The table lists band gap and surface energy for 6 films that contain gallium. All values were calculated with LDA in GPAW.

| crystal | crystal structure | film | band gap (eV) | surface energy (J/m²) |
|---|---|---|---|---|
| Ga3Ru(100) | P4_2/mnm | 9.6 Å | 0.000 | 2.21 |
| MnGaSn(100) | P4/nmm | 8.1 Å | 0.000 | 1.33 |
| Ga2Cu(001) | P4/mmm | 17.3 Å | 0.000 | 1.19 |
| AlGaSbAs(11-20) | P3m1 | 8.3 Å | 1.023 | 0.64 |
| AlGa2Sb3(11-20) | P3m1 | 4.3 Å | 1.085 | 0.57 |
| Ga2GeTe(11-20) | R3m | 4.2 Å | 1.068 | 0.53 |

Crystals with a larger band gap mostly have a lower surface energy. The tendency does not hold for AlGa2Sb3(11-20) and Ga2GeTe(11-20). AlGa2Sb3(11-20) has a larger band gap (1.085 eV vs. 1.068 eV). Its surface energy is nonetheless higher (0.57 J/m² vs. 0.53 J/m²).